The outward shift of the neighbours and maximum shift of a host atom in this table were calculated for 10 point defects in crystals that contain tungsten with EAM. The calculations were run in LAMMPS.

| crystal | crystal structure | defect | mean outward shift of neighbours (Å) | max. shift of a host atom (Å) |
|---|---|---|---|---|
| W3Mo2 | I4/mmm | Mo-on-W antisite (next to 8 W), cell of 25 atoms | 0.00 | 0.01 |
| WMo | P4/mmm | Mo-on-W antisite, +0.75% biaxial strain in the (001) plane, cell of 32 atoms | 0.00 | 0.01 |
| TaW | CsCl type | Ta-on-W antisite, cell of 32 atoms | -0.01 | 0.03 |
| TiW | P2_1/m | W vacancy, cell of 31 atoms | -0.02 | 0.23 |
| ZrW2 | cubic Laves | W-on-Zr antisite, cell of 24 atoms | -0.03 | 0.03 |
| WMo8 | I4/mmm | Mo vacancy (next to 6 Mo and 2 W), cell of 26 atoms | -0.04 | 0.05 |
| TaWMo | I4mm | Ta vacancy, cell of 26 atoms | -0.04 | 0.05 |
| W2Mo3 | C2/m | Mo vacancy (site 1 of 2), cell of 24 atoms | -0.05 | 0.07 |
| W3Mo5 | C2/m | W vacancy (next to 5 Mo and 3 W), cell of 31 atoms | -0.06 | 0.08 |
| Ta3WMo2 | Amm2 | Ta vacancy (next to 2 Mo, 4 Ta and 2 W), cell of 35 atoms | -0.06 | 0.08 |

Where the maximum shift of a host atom is larger, the outward shift of the neighbours is mostly smaller. The W vacancy in TiW goes against this trend. Its maximum shift of a host atom is larger than that of the Mo vacancy in W2Mo3, 0.23 Å against 0.07 Å. Yet its outward shift of the neighbours is larger, -0.02 Å against -0.05 Å.